Here are 15 crystals that contain germanium with their elastic constant C12 and density. The values come from SevenNet-0 calculations run in SevenNet.

```
crystal                    C12 (GPa)  density (g/cm³)
WGe2 (I4/mmm)                    148           11.744
NiIrSiGe (P4mm)                  190           10.612
PdRuGe (P4/nmm)                  164           10.157
Co3IrSi3Ge (R3)                  142            9.085
ScRuGe2 (Heusler)                145            7.650
LaFeGe (P-62m)                    45            7.140
NiGeAs (half-Heusler)             97            6.967
BaSrGe2O6 (P4/mmm)               104            6.415
HfSiGeSnO8 (I-4m2)                70            6.325
Nb2GeO6 (P-3m1)                  113            5.893
SiGeSn2 (P3m1)                    34            4.878
TiGeO3 (cubic perovskite)        131            4.795
Si3Ge5Sn2 (P3m1)                  43            4.594
GeO2 (P3_221)                     16            4.045
Mg4SiGeO8 (I-4)                   79            3.190
```

- Of all the crystals here, Mg4SiGeO8 has the lowest density, 3.190 g/cm³, and WGe2 the highest, 11.744 g/cm³.
- As a rule, though with exceptions, the elastic constant C12 is higher where the density is higher.
- This does not hold for LaFeGe and TiGeO3, though: the density of LaFeGe is higher (7.140 g/cm³ compared with 4.795 g/cm³), yet its elastic constant C12 is lower than that of TiGeO3 (45 GPa compared with 131 GPa).
- SiGeSn2 and TiGeO3 are close in density, 4.878 g/cm³ against 4.795 g/cm³. In elastic constant C12 they sit well apart, 34 GPa against 131 GPa.